The table lists 14 crystals that contain zinc with their effective electron mass, effective hole mass and mean nearest-neighbour distance. We calculated these values with PBE, using CP2K. The mean atomic mass column requires no calculation. The formula alone determines it.

| crystal | electron mass (mₑ) | hole mass (mₑ) | mean atomic mass (u) | mean nearest-neighbour distance (Å) |
|---|---|---|---|---|
| ZnPbTe2 (R3m) | 0.421 | 0.4 | 131.94 | 2.8092 |
| ZnCdTe2 (P3m1) | 0.063 | 0.2 | 108.25 | 2.7446 |
| ZnCdTe2 (P-4m2) | 0.060 | 0.1 | 108.25 | 2.7422 |
| ZnTe (zinc blende) | 0.073 | 0.2 | 96.49 | 2.6849 |
| LiZnAs (half-Heusler) | 0.040 | 0.1 | 49.08 | 2.5883 |
| MgZnCd2Se4 (I-4) | 0.097 | 0.2 | 78.80 | 2.5623 |
| ZnCdSe2 (P-4m2) | 0.065 | 0.2 | 83.93 | 2.5539 |
| Zn6CdHgSe8 (Cm) | 0.054 | 0.2 | 83.57 | 2.5137 |
| TiZnCu2Se4 (I-42m) | 1.133 | 1.3 | 69.53 | 2.4488 |
| Zn3Cd2S5 (R3m) | 0.141 | 0.4 | 58.13 | 2.4017 |
| Sr3ZnPtO6 (R-3c) | 0.394 | 1.8 | 56.30 | 2.1947 |
| Mg4ZnCdO6 (P-3m1) | 0.309 | 1.4 | 30.92 | 2.1738 |
| ZnCdGe2O6 (R3) | 0.180 | 2.8 | 41.90 | 1.9558 |
| ZnSiN2 (P3m1) | 0.243 | 0.7 | 30.37 | 1.7923 |

Crystals with a larger mean nearest-neighbour distance tend to have a higher mean atomic mass. The trend is not strict. Compare LiZnAs with Zn6CdHgSe8. The mean nearest-neighbour distance is larger for LiZnAs (2.5883 Å against 2.5137 Å). The mean atomic mass is lower for LiZnAs (49.08 u against 83.57 u). The mean nearest-neighbour distance reaches its maximum of 2.8092 Å for ZnPbTe2. Its minimum, 1.7923 Å, belongs to ZnSiN2.